# Densities of states near the Fermi level of crystals that contain tungsten

For 8 crystals that contain tungsten, the table gives the densities of states near the Fermi level that PBEsol calculations in VASP yield. PBE provides the relaxed crystal structures that these calculations start from. We take the mean atomic mass from the chemical formula. No calculation is needed for it.

```
crystal,structure,mean atomic mass (u),DOS within 0.2 eV of the Fermi level (states/eV per atom)
BaWF6,Fm-3m,54,1.80
Rb2WCl2F4,P4/mmm,56,0.90
Cs2WCl2F4,P4/mmm,66,0.92
WMo3N2,Imm2,83,0.55
W2MoN3,Cm,84,0.52
ZrTa2WC4,Cmmm,86,0.31
HfWSiC,Pmmm,101,0.56
TaWMo,P3m1,154,0.47
```

When we move to crystals whose mean atomic mass is higher, the density of states near the Fermi level mostly becomes lower. Compare HfWSiC with W2MoN3: the mean atomic mass is 101 u for HfWSiC and 84 u for W2MoN3, while the density of states near the Fermi level is 0.56 states/eV per atom and 0.52 states/eV per atom. So the crystal with the higher mean atomic mass here has the higher density of states near the Fermi level. The 3 crystals that contain fluorine have a mean density of states near the Fermi level of 1.21 states/eV per atom, the others a mean of 0.48 states/eV per atom. The lowest density of states near the Fermi level belongs to ZrTa2WC4 (0.31 states/eV per atom), the highest density of states near the Fermi level to BaWF6 (1.80 states/eV per atom).